Lattice parameter a and density across crystals of space group P6_3/mcm

We run PBEsol calculations in SIESTA on 8 crystals of space group P6_3/mcm and collect their lattice parameter a and density in the table below.

```
crystal    a (Å)  density (g/cm³)
Sr5Bi3     9.661              5.9
Hf5Si3     7.823             11.2
Zr3Ti2Si3  7.748              5.5
Hf3Ti2Si3  7.680              8.9
Nb5Si3     7.516              7.1
Ti2Nb3Si3  7.479              6.2
Ta5Si3     7.468             13.0
Ti5Si3     7.421              4.4
```

Knowing the lattice parameter a of a crystal here tells us little about its density. The lattice parameter a doesn't separate Nb5Si3 from Ta5Si3 (7.516 Å against 7.468 Å), but the density does: 7.1 g/cm³ against 13.0 g/cm³.